This table holds the density, formation energy and volume per atom of 13 crystals that contain gold. The numbers come from PBE calculations run in VASP.

| crystal | density (g/cm³) | formation energy (eV/atom) | volume per atom (Å³) |
|---|---|---|---|
| Au3BrCl2 (Immm) | 7.59 | 0.14 | 27.059 |
| InAuP2 (P-4m2) | 6.73 | 0.06 | 23.063 |
| ZnGaAuAs2 (P2/m) | 7.73 | 0.05 | 20.713 |
| InNiAu (P6_3/mmc) | 11.90 | 0.02 | 17.238 |
| AgAu3Pd4 (C2/m) | 14.11 | −0.07 | 16.536 |
| Na2Zn2AgAu (P-6m2) | 6.70 | −0.12 | 19.890 |
| Ni4CuAuSn2 (R-3m) | 10.70 | −0.12 | 14.209 |
| CsAuC2N2 (R-3) | 3.35 | −0.16 | 31.513 |
| Mg2InAu (Pmm2) | 7.08 | −0.25 | 21.129 |
| AlAu2 (I4/mmm) | 13.86 | −0.32 | 16.813 |
| Li4AlAu2Pb (R3m) | 8.03 | −0.47 | 16.945 |
| ScAuGe (half-Heusler) | 8.42 | −0.70 | 20.681 |
| ScAuGe (P6_3mc) | 9.14 | −0.74 | 19.058 |

As a rule, a larger volume per atom comes with a lower density. There may be exceptions. Compare Au3BrCl2 (volume per atom 27.059 Å³, density 7.59 g/cm³) with Na2Zn2AgAu (volume per atom 19.890 Å³, density 6.70 g/cm³). Au3BrCl2 has the larger volume per atom, yet the higher density. Here the volume per atom does not decide the result. Au3BrCl2 has more of it, yet it is the denser crystal. Its atoms weigh 123.6 u on average, those of Na2Zn2AgAu only 80.3 u. Since density is mean atomic mass over volume per atom, that is the reason. Expect PBE volumes to be slightly too large and PBE densities slightly too low.